# Notes on crystals with the wurtzite structure: minimum direct gaps

The following 10 crystals with the wurtzite structure were calculated with PBE. The program was Quantum ESPRESSO. The table shows their minimum direct gaps. Each structure had first been relaxed with a different method, PBEsol. The mean atomic mass is not a result of the calculations. It follows directly from the formula.

```
crystal  minimum direct gap (eV)  mean atomic mass (u)
CdSe                         0.6                 95.69
MgTe                         2.5                 75.95
InP                          0.7                 72.90
AlAs                         1.7                 50.95
GaP                          1.4                 50.35
CuCl                         0.7                 49.50
GaN                          2.0                 41.87
MgS                          3.5                 28.18
AlN                          4.2                 20.49
BN                           8.4                 12.41
```

At the top of the range lies BN, with a minimum direct gap of 8.4 eV. At the bottom lies CdSe, with 0.6 eV. The mean atomic mass and the minimum direct gap tend to move in opposite directions. Where the mean atomic mass is higher, the minimum direct gap is mostly smaller.

Compare MgTe and CuCl. The mean atomic mass of MgTe is higher, at 75.95 u against 49.50 u. Yet its minimum direct gap is larger: 2.5 eV against 0.7 eV. On average, the minimum direct gap is 4.9 eV for the 3 crystals that contain nitrogen, and 1.6 eV for the rest. Going down the group in the series BN 8.4 eV, AlN 4.2 eV, GaN 2.0 eV, the minimum direct gap falls steadily.